## Computed surface energy, minimum direct gap and ionisation energy of selected films with (110) faces

We calculated the surface energy, minimum direct gap and ionisation energy of 7 films with (110) faces with PBE, using Quantum ESPRESSO. The results are summarized in the table.

| crystal | crystal structure | film | surface energy (J/m²) | minimum direct gap (eV) | ionisation energy (eV) |
|---|---|---|---|---|---|
| CsH(110) | CsCl type | 13.6 Å | 0.15 | 2.6 | 2.853 |
| ScBN2(110) | C2/m | 7.8 Å | 0.04 | 1.9 | 4.331 |
| Li2O(110) | antifluorite | 14.7 Å | 0.93 | 3.4 | 4.878 |
| GaAs(110) | zinc blende | 8.2 Å | 0.56 | 1.1 | 4.953 |
| CsI(110) | rock salt | 8.3 Å | 0.14 | 3.2 | 4.964 |
| InP(110) | zinc blende | 8.4 Å | 0.58 | 1.2 | 5.236 |
| ZnS(110) | zinc blende | 5.8 Å | 0.45 | 2.4 | 6.054 |

Across these entries, the ionisation energy and the minimum direct gap vary without an evident pattern between them. Among these crystals, Li2O(110) has the largest minimum direct gap (3.4 eV) and GaAs(110) the smallest (1.1 eV).